Each row gives the ionisation energy, electron affinity and band gap of one of 21 films with (11-20) faces, as calculated with HSE06@PBE in GPAW 26.7.0. Before these calculations, each structure was relaxed with LDA.

| crystal | crystal structure | film | ionisation energy (eV) | electron affinity (eV) | band gap (eV) |
|---|---|---|---|---|---|
| Sr2CaF6(11-20) | P-3m1 | 7.9 Å | 8.39 | 0.8 | 7.611 |
| MgSiO3(11-20) | R-3 | 4.7 Å | 7.98 | 2.3 | 5.668 |
| K2ICl(11-20) | R-3m | 11.4 Å | 6.02 | 1.3 | 4.695 |
| MgCdS2(11-20) | P3m1 | 4.0 Å | 7.14 | 3.2 | 3.982 |
| LiGaO2(11-20) | R-3m | 4.3 Å | 6.76 | 3.0 | 3.732 |
| MgZn3O4(11-20) | P3m1 | 4.8 Å | 7.22 | 3.5 | 3.695 |
| MgZnSe2(11-20) | R3m | 8.1 Å | 6.58 | 3.2 | 3.356 |
| MgSnO3(11-20) | R-3 | 10.5 Å | 8.09 | 5.0 | 3.080 |
| ZnCdSe2(11-20) | P3m1 | 8.1 Å | 6.40 | 3.6 | 2.759 |
| MgHgS2(11-20) | R3m | 8.1 Å | 6.70 | 4.0 | 2.715 |
| Li2NbBiO6(11-20) | R-3 | 10.3 Å | 8.37 | 5.8 | 2.528 |
| MgHgSe2(11-20) | P3m1 | 8.5 Å | 6.33 | 4.0 | 2.325 |
| GaBP2(11-20) | R3m | 3.5 Å | 6.09 | 3.8 | 2.315 |
| MgZnO2(11-20) | R-3m | 4.5 Å | 5.64 | 3.7 | 1.980 |
| AlGa2P3(11-20) | P3m1 | 7.7 Å | 5.95 | 4.0 | 1.946 |
| SrHfN2(11-20) | R-3m | 9.9 Å | 3.29 | 1.6 | 1.713 |
| GaInN2(11-20) | P3m1 | 5.0 Å | 6.05 | 4.4 | 1.665 |
| BaCa2Sb2(11-20) | P-3m1 | 7.6 Å | 4.08 | 2.6 | 1.495 |
| InAlSb2(11-20) | R3m | 11.1 Å | 4.95 | 3.9 | 1.028 |
| Pb2SeS(11-20) | R3m | 6.3 Å | 4.74 | 3.9 | 0.864 |
| Pb3TeSeS(11-20) | P3m1 | 6.4 Å | 4.68 | 3.9 | 0.793 |

The highest ionisation energy in the table belongs to Sr2CaF6(11-20) (8.39 eV), the lowest to SrHfN2(11-20) (3.29 eV). The tendency is clear but not strict: a higher ionisation energy usually means a larger band gap.

The tendency fails for Li2NbBiO6(11-20) and K2ICl(11-20). Although Li2NbBiO6(11-20) has the higher ionisation energy (8.37 eV against 6.02 eV), its band gap is smaller (2.528 eV against 4.695 eV). Averaged over the 6 crystals that contain oxygen, the ionisation energy is 7.34 eV. For the remaining crystals it is 5.83 eV. Compare K2ICl(11-20) and GaInN2(11-20): ionisation energy 6.02 eV and 6.05 eV, band gap 4.695 eV and 1.665 eV. Similar in one, clearly apart in the other.